### Computed density of states near the Fermi level, substitution energy and distance to the site's neighbours for selected tungsten-doped crystals

The values in the table were not taken from experiment but calculated with PBE in VASP 6.6.1: they gave the density of states near the Fermi level, substitution energy and distance to the site's neighbours of 8 tungsten-doped crystals.

```
crystal,crystal structure,defect,DOS within 0.4 eV of the Fermi level (states/eV per atom),substitution energy (eV),mean distance to neighbours (Å)
Ti3V2Ge3,P6_3/mcm,"W-doped, cell of 32 atoms",0.766,0.82,2.64
ScTaMo4,F-43m,"W-doped, cell of 24 atoms",0.574,0.82,3.13
TaVC2,R-3m,"W-doped, cell of 28 atoms",0.452,1.49,2.19
V2CN,P4/mmm,"W-doped, cell of 32 atoms",0.696,1.56,2.11
HfTi3Si4,Pm,"W-doped, cell of 32 atoms",0.426,1.58,2.64
Hf3N2,R-3m,"W-doped, cell of 35 atoms",0.339,1.65,2.28
Ti2CN,P4/mmm,"W-doped, cell of 32 atoms",0.338,2.14,2.16
Zr2HfCN2,I4mm,"W-doped, cell of 30 atoms",0.253,3.46,2.30
```

Although their substitution energies were close (1.56 eV for W-doped V2CN, 1.58 eV for W-doped HfTi3Si4), the densities of states near the Fermi level differed clearly: 0.696 states/eV per atom against 0.426 states/eV per atom. On the whole, the density of states near the Fermi level was lower where the substitution energy was higher. For W-doped V2CN compared with W-doped ScTaMo4, the tendency was reversed. The substitution energy was 1.56 eV against 0.82 eV, while the density of states near the Fermi level was 0.696 states/eV per atom against 0.574 states/eV per atom, so W-doped V2CN had the higher substitution energy and still the higher density of states near the Fermi level. Averaged over the 4 crystals that contain nitrogen, the substitution energy was 2.20 eV. The remaining crystals averaged 1.18 eV.